# Films that contain cobalt: surface energy, mean nearest-neighbour distance and net spin moment per atom

The table lists the surface energy, mean nearest-neighbour distance and net spin moment per atom of 9 films that contain cobalt, all calculated with PBEsol in the unnamed plane-wave code.

| crystal | crystal structure | film | surface energy (J/m²) | mean nearest-neighbour distance (Å) | net moment per atom (μB) |
|---|---|---|---|---|---|
| CoCuAg2(010) | C2/m | 6.7 Å | 1.33 | 2.489 | 0.4 |
| MnCoSn(11-20) | P6_3/mmc | 6.4 Å | 1.61 | 2.537 | 1.3 |
| Co2CuAg(010) | Cm | 7.7 Å | 1.86 | 2.383 | 0.8 |
| FeCo2Pt(110) | Pmmm | 6.3 Å | 2.21 | 2.455 | 1.7 |
| Fe2Co3Ni(110) | Pmm2 | 6.0 Å | 2.48 | 2.420 | 1.8 |
| CoNiCu(110) | I4mm | 8.7 Å | 2.48 | 2.400 | 0.8 |
| Fe2Co(010) | Fmmm | 6.0 Å | 2.75 | 2.391 | 2.3 |
| FeCoNi(010) | Imm2 | 8.8 Å | 2.82 | 2.431 | 1.7 |
| FeCo5(11-20) | P-6m2 | 4.9 Å | 2.86 | 2.351 | 1.9 |

Of the crystals in the table, FeCo5(11-20) has the highest surface energy, at 2.86 J/m², and CoCuAg2(010) the lowest, at 1.33 J/m². Sorting the table by net spin moment per atom shows the surface energy increasing for the most part. The tendency fails for MnCoSn(11-20) relative to CoNiCu(110): the net spin moment per atom is larger for MnCoSn(11-20) (1.3 μB, as against 0.8 μB), whereas the surface energy is lower (1.61 J/m², as against 2.48 J/m²). The 5 crystals that contain iron have a mean surface energy of 2.62 J/m², the remainder one of 1.82 J/m².